Screening of crystals of two elements by band gaps

This table brings together the band gaps of 8 crystals of two elements. The numbers come from calculations with PBE+D3 in CP2K 2026.2. Before these calculations, all structures had been relaxed with PBEsol. Mean atomic masses are included for reference. They come from the formulas, not from the calculations.

| crystal | mean atomic mass (u) | band gap (eV) |
|---|---|---|
| CdAu (WC type) | 154.69 | 0.0 |
| Ba3Sr (Fm-3m) | 124.90 | 0.0 |
| MgAu (CsCl type) | 110.64 | 0.0 |
| LaO (rock salt) | 77.45 | 0.0 |
| Cu2O (R-3m) | 47.70 | 1.1 |
| SiC (P3m1) | 20.05 | 1.9 |
| SiO2 (rutile) | 20.03 | 5.5 |
| SiO2 (I4_1/amd) | 20.03 | 6.1 |

A nearly equal mean atomic mass, 20.05 u for SiC and 20.03 u for SiO2 (rutile), does not mean a similar band gap: here it is 1.9 eV against 5.5 eV. The mean atomic mass and the band gap pull in opposite directions. A higher mean atomic mass usually means a smaller band gap.